**Point defects in crystals that contain germanium and their calculated defect formation energy, maximum shift of a host atom, density of states near the Fermi level and outward shift of the neighbours**

The defect formation energy, maximum shift of a host atom, density of states near the Fermi level and outward shift of the neighbours given below for 17 point defects in crystals that contain germanium come from calculations with PBEsol in VASP.

```
crystal,crystal structure,defect,defect formation energy (eV),max. shift of a host atom (Å),DOS within 0.4 eV of the Fermi level (states/eV per atom),mean outward shift of neighbours (Å)
MnAlGe,P4/nmm,"Ge vacancy, cell of 23 atoms",2.34,0.22,0.48,-0.09
Co4SiGe,Pmc2_1,"Ge-on-Co antisite (next to 8 Co, 2 Ge and 3 Si), cell of 24 atoms",1.52,0.31,0.89,0.03
Si2Ge5Sn,P3m1,"Sn vacancy, cell of 31 atoms",1.48,0.64,0.24,-0.57
GeSb2Se4,R-3m,"Ge vacancy, cell of 27 atoms",1.05,0.63,0.39,-0.06
Sr2Cu2SiGe,Pmm2,"Ge vacancy, cell of 23 atoms",1.67,0.19,0.49,0.18
Pt2SiGe,Pmma,"Si-on-Ge antisite, cell of 32 atoms",-0.62,0.06,0.19,-0.05
Li2CdGe2Sn,R3m,"Ge-on-Sn antisite, cell of 24 atoms",0.34,0.12,0.20,-0.11
Hf3Ge2,P4/mbm,"Ge vacancy, cell of 29 atoms",3.47,0.07,0.71,-0.03
Si5GeSnC5,P3m1,"Ge-on-C antisite (site 2 of 5), cell of 36 atoms",1.72,0.61,0.15,0.32
Ti3Ir3Si2Ge,P-6,"Si vacancy (next to 6 Ir and 3 Ti), cell of 26 atoms",2.33,0.27,0.58,-0.17
Si3GeSnC3,P3m1,"C-on-Si antisite (site 1 of 3), cell of 32 atoms",3.81,0.99,0.13,-0.12
W2Si3Ge,Pm,"Si-on-W antisite (next to 2 Ge and 8 Si), cell of 24 atoms",4.36,0.19,0.30,0.02
MoSiGe,I4mm,"Ge vacancy, cell of 26 atoms",2.75,0.18,0.39,-0.02
Ge2Sn5C3,P3m1,"Sn vacancy (site 1 of 5), cell of 29 atoms",3.68,0.46,0.26,0.38
NiPdGe,P4/nmm,"Ni-on-Ge antisite, cell of 24 atoms",2.30,0.11,0.47,0.01
Mn3Ge,Cu3Au type,"Ge vacancy, cell of 31 atoms",3.60,0.07,1.25,-0.07
Si2GeC3,Cm,"Si vacancy (site 1 of 4), cell of 35 atoms",1.56,0.21,0.23,0.10
```

We see no clear connection between the defect formation energy and the outward shift of the neighbours among these crystals. The mean outward shift of the neighbours is 0.17 Å among the 4 crystals that contain carbon and −0.07 Å among those that do not. The largest outward shift of the neighbours in the table belongs to the Sn vacancy in Ge2Sn5C3, at 0.38 Å, while the Sn vacancy in Si2Ge5Sn has the smallest, at −0.57 Å.

All defects are taken as neutral, with energies referred to atoms exchanged with the pure elements.